For 8 films with (001) faces, the mean nearest-neighbour distance and surface energy given here were obtained from calculations with PBE, performed in the unnamed code.

```
crystal      crystal structure    film  mean nearest-neighbour distance (Å)  surface energy (J/m²)
MgTe(001)            rock salt  11.9 Å                               2.8788                   0.21
SiO2(001)             P4_2/mnm   5.4 Å                               1.6851                   0.68
NiSi(001)                P2_13  11.3 Å                               2.3329                   0.80
MgSiO3(001)               C2/m   5.6 Å                               1.6961                   1.17
Cu5Au(001)                P2/m  19.3 Å                               2.5754                   1.42
TiPt8(001)              I4/mmm   5.9 Å                               2.7024                   2.05
Ta2C(001)                Fd-3m   4.4 Å                               2.1675                   2.31
PtRu2(001)                Immm   8.3 Å                               2.6199                   3.14
```

The values of the mean nearest-neighbour distance span the interval between 1.6851 Å, found for SiO2(001), and 2.8788 Å, found for MgTe(001). The surface energy does not follow the mean nearest-neighbour distance in any recognizable way across the crystals listed. The crystals Cu5Au(001) and PtRu2(001) are almost equal in mean nearest-neighbour distance (2.5754 Å and 2.6199 Å) but distinctly different in surface energy (1.42 J/m² and 3.14 J/m²).